Results for crystals that contain lanthanum: band gap and effective hole mass

The table below lists the band gap and effective hole mass of 11 crystals that contain lanthanum, as calculated with mBJ in VASP 6.6.1. The geometries entering the workflow had already been relaxed using r2SCAN, not the method of the property calculations. No calculation is needed for the mean atomic mass, since it follows from the formula alone.

```
crystal       structure  band gap (eV)  mean atomic mass (u)  hole mass (mₑ)
La2Si2O7           C2/m            4.9                 40.54            2.93
LaYAl2O6          P-3m1            4.9                 37.78            2.39
LaY2AlO6         Cmc2_1            5.2                 43.97            2.34
LaMgAlO4           I4mm            4.0                 36.31            2.32
LaLuScAlO6           R3            4.4                 48.18            2.03
LaLuYScO6            R3            4.6                 54.37            1.74
LaNbO4             Cmmm            3.0                 49.30            1.49
Li2La2Si3O10     I4/mmm            3.8                 31.53            1.20
LaScAl2O6        P4/mmm            2.7                 33.38            0.89
LaScZnO4           I4mm            1.3                 44.75            0.82
LaZrNO2            Pmma            1.7                 55.23            0.81
```

Among all entries, LaY2AlO6 shows the largest band gap and LaScZnO4 the smallest band gap, with values of 5.2 eV and 1.3 eV respectively. Across the table, crystals with a larger band gap mostly have a larger effective hole mass as well, although the link is not strict. The tendency does not hold for LaLuYScO6 and LaMgAlO4. Here the crystal with the larger band gap is LaLuYScO6 (4.6 eV against 4.0 eV), but the effective hole mass of LaLuYScO6 (1.74 mₑ) is smaller than that of LaMgAlO4 (2.32 mₑ). A mean band gap of 4.9 eV is found for the 3 crystals that contain yttrium, and one of 3.2 eV for the remaining crystals.